The table below lists mean nearest-neighbour distance and surface energy for 18 films that contain oxygen, all calculated with SevenNet-l3i5 in SevenNet 0.13.0.

```
crystal	crystal structure	film	mean nearest-neighbour distance (Å)	surface energy (J/m²)
BeO(001)	P4_2/mnm	8.1 Å	1.58	1.6
Y2Si2O7(110)	C2/m	10.7 Å	1.75	0.9
GeO2(0001)	P3_121	11.5 Å	1.75	0.4
AlGaO3(001)	C2/m	22.2 Å	1.81	1.1
TiVO4(100)	P-42_1m	9.1 Å	1.84	0.7
MgGeO3(11-20)	R-3	9.9 Å	1.90	1.3
HfTiO4(010)	Pc	9.4 Å	1.90	0.9
LiNbO3(11-20)	R3c	10.4 Å	1.90	0.9
YAlO3(11-20)	R-3c	5.3 Å	1.93	1.1
ZnO(10-10)	wurtzite	8.4 Å	1.93	0.8
Ga2CO(11-20)	R3m	6.6 Å	1.94	1.2
CuAgO2(010)	C2/m	8.5 Å	1.94	1.2
GaInO3(10-10)	P6_3/mmc	5.8 Å	1.98	0.8
LiGaO2(001)	I4_1/amd	6.4 Å	2.00	1.0
Mg3Zn2O5(100)	C2/m	13.0 Å	2.03	2.2
ZrO2(100)	Pca2_1	10.5 Å	2.04	1.1
HfO2(100)	P4_2/nmc	12.6 Å	2.06	1.2
CdO(100)	P4_2/mnm	9.2 Å	2.15	0.5
```

The mean nearest-neighbour distance gives little guide to the surface energy here. The mean nearest-neighbour distance ranges from 1.58 Å for BeO(001) to 2.15 Å for CdO(100). Mg3Zn2O5(100) and ZrO2(100) have nearly the same mean nearest-neighbour distance, 2.03 Å and 2.04 Å, but clearly different surface energies, 2.2 J/m² and 1.1 J/m².